### Volume per atom and density in crystals of space group P321

Using MACE and MACE-MPA-0, I worked out the volume per atom and density of 11 crystals of space group P321. The results are gathered in the table.

| crystal | volume per atom (Å³) | density (g/cm³) |
|---|---|---|
| TiNbN2 | 10.96 | 6.39 |
| TiGeO4 | 20.17 | 2.53 |
| Ta5NbFe2S12 | 16.87 | 7.35 |
| ZrTiO2 | 11.79 | 6.02 |
| SnCO4 | 14.52 | 3.71 |
| TiSiO4 | 19.11 | 2.03 |
| SiGeO4 | 17.36 | 2.63 |
| HfSiO4 | 20.57 | 3.64 |
| ZrSiO4 | 20.82 | 2.44 |
| Ta5Cr5N12 | 10.09 | 9.97 |
| SnSiO4 | 19.88 | 2.93 |

Crystals with a higher density mostly turn out to have a smaller volume per atom. The rule does not hold for HfSiO4 compared with TiSiO4. Its density is higher (3.64 g/cm³ versus 2.03 g/cm³), but its volume per atom is larger (20.57 Å³ versus 19.11 Å³). Why is HfSiO4 denser than TiSiO4 when its volume per atom is larger? Its atoms are heavier on average, 45 u compared with 23 u. Density is simply the mean atomic mass divided by the volume per atom, and here the mass wins. If I sort the table by density, Ta5Cr5N12 comes out on top at 9.97 g/cm³ and TiSiO4 at the bottom at 2.03 g/cm³. With a density of 3.71 g/cm³ for SnCO4 and 3.64 g/cm³ for HfSiO4, the two are nearly alike in that respect. Their volumes per atom, 14.52 Å³ and 20.57 Å³, are not. In the series TiSiO4 2.03 g/cm³, ZrSiO4 2.44 g/cm³, HfSiO4 3.64 g/cm³, one element is replaced by its heavier neighbour in the same group each time, and the density goes up each time.